This table lists elastic constant C12 and maximum zone-centre phonon frequency without LO shift for 10 crystals of three elements. All values were calculated with PET-MAD-S 1.6 in UPET 0.3.1.

```
crystal           C12 (GPa)  max. phonon at Γ, no LO shift (cm⁻¹)
Li6MgCl8 (Fm-3m)      19.44                                 400.4
Al2SbP (P-4m2)        25.62                                 378.6
BaWS4 (I4_1/a)        26.53                                 483.0
CaHgBr3 (R3c)         27.76                                 179.3
MgBeSe2 (P6_3mc)      33.01                                 565.8
Si3Ge4Pb (P3m1)       39.62                                 464.0
NaSbF4 (R-3m)         50.42                                 433.9
Ba3PtO4 (I4/mmm)     121.48                                 625.8
ZnGeN2 (R-3m)        151.42                                 673.5
NbRuN2 (P-3m1)       476.72                                 639.9
```

The maximum zone-centre phonon frequency without LO shift ranges from 179.3 cm⁻¹ for CaHgBr3 to 673.5 cm⁻¹ for ZnGeN2. Crystals with a higher elastic constant C12 mostly have a higher maximum zone-centre phonon frequency without LO shift as well. CaHgBr3 and Li6MgCl8 are one exception to this. The elastic constant C12 of CaHgBr3 is higher (27.76 GPa against 19.44 GPa). Its maximum zone-centre phonon frequency without LO shift is lower (179.3 cm⁻¹ against 400.4 cm⁻¹). NaSbF4 and BaWS4 likewise break the pattern. The elastic constant C12 is higher for NaSbF4 (50.42 GPa) than for BaWS4 (26.53 GPa). The maximum zone-centre phonon frequency without LO shift of NaSbF4 (433.9 cm⁻¹) is still lower than that of BaWS4 (483.0 cm⁻¹).